For 21 crystals that contain fluorine, the minimum direct gaps were calculated with LDA in Elk and are given in the table. Relaxation of the structures was done first, with PBE. Unlike the other columns, the mean atomic mass needs no calculation beyond the formula.

| crystal | minimum direct gap (eV) | mean atomic mass (u) |
|---|---|---|
| CsHgF3 (cubic perovskite) | 2.21 | 78 |
| BaSr3F8 (Pm-3m) | 6.32 | 46 |
| Ba3CaF8 (Pm-3m) | 5.84 | 50 |
| CsPbF3 (cubic perovskite) | 2.81 | 79 |
| NaHF2 (R-3m) | 6.64 | 15 |
| CsAgF2 (R-3m) | 1.77 | 70 |
| RbMgF3 (cubic perovskite) | 6.80 | 33 |
| AlF3 (R-3c) | 7.17 | 21 |
| CsCdF3 (cubic perovskite) | 3.86 | 60 |
| KMgF3 (cubic perovskite) | 6.96 | 24 |
| BaF2 (fluorite) | 6.36 | 58 |
| YF3 (ReO3 type) | 7.40 | 36 |
| CsCuF2 (R-3m) | 0.35 | 59 |
| AgHF2 (R-3m) | 1.40 | 37 |
| AlF3 (ReO3 type) | 7.98 | 21 |
| HgF2 (fluorite) | 0.68 | 80 |
| ZnF2 (P4_2/mnm) | 3.32 | 34 |
| MgF2 (P4_2/mnm) | 6.46 | 21 |
| NaMgF3 (cubic perovskite) | 6.10 | 21 |
| LiAgF2 (Pmn2_1) | 1.45 | 38 |
| LiAgF2 (I-42d) | 1.13 | 38 |

Of all entries, AlF3 (ReO3 type) has the largest minimum direct gap, at 7.98 eV, and CsCuF2 the smallest, at 0.35 eV. On the whole, as mean atomic mass rises, minimum direct gap falls, with some departures. The tendency fails for CsCdF3 and AgHF2. Although CsCdF3 has the higher mean atomic mass (60 u against 37 u), its minimum direct gap is larger (3.86 eV against 1.40 eV).